### The density of states near the Fermi level, Fermi velocity and maximum atomic spin moment of crystals of space group R-3m

For 12 crystals of space group R-3m, the table gives the density of states near the Fermi level, Fermi velocity and maximum atomic spin moment. The values come from calculations with PBE, carried out in CP2K 2026.2. The crystal structures had been relaxed beforehand with a different method, PBEsol.

| crystal | DOS within 0.2 eV of the Fermi level (states/eV per atom) | mean Fermi velocity (×10⁵ m/s) | max. spin moment of an atom (μB) |
|---|---|---|---|
| NaVS2 | 1.03 | 0.796 | 2.29 |
| NaVSe2 | 1.09 | 0.915 | 2.47 |
| MgFeO2 | 0.42 | 1.998 | 3.66 |
| NiAgO2 | 0.49 | 2.328 | 0.78 |
| MnAgO2 | 0.50 | 2.801 | 2.47 |
| ZrCoN2 | 0.57 | 2.844 | 0.95 |
| FeCo | 0.97 | 3.112 | 2.38 |
| CoRh | 1.21 | 3.576 | 1.75 |
| CoCu | 0.84 | 3.883 | 1.68 |
| FePd | 0.84 | 4.026 | 2.97 |
| CrMoN2 | 0.52 | 4.129 | 2.77 |
| FePt | 0.74 | 4.621 | 2.94 |

At 3.66 μB, the maximum atomic spin moment of MgFeO2 is the largest in the table. At the other end stands NiAgO2, with 0.78 μB. No clear trend links the maximum atomic spin moment to the Fermi velocity here. Similar Fermi velocities need not mean similar maximum atomic spin moments. For MnAgO2 and ZrCoN2 the Fermi velocity is 2.801 ×10⁵ m/s and 2.844 ×10⁵ m/s, while the maximum atomic spin moment is 2.47 μB and 0.95 μB.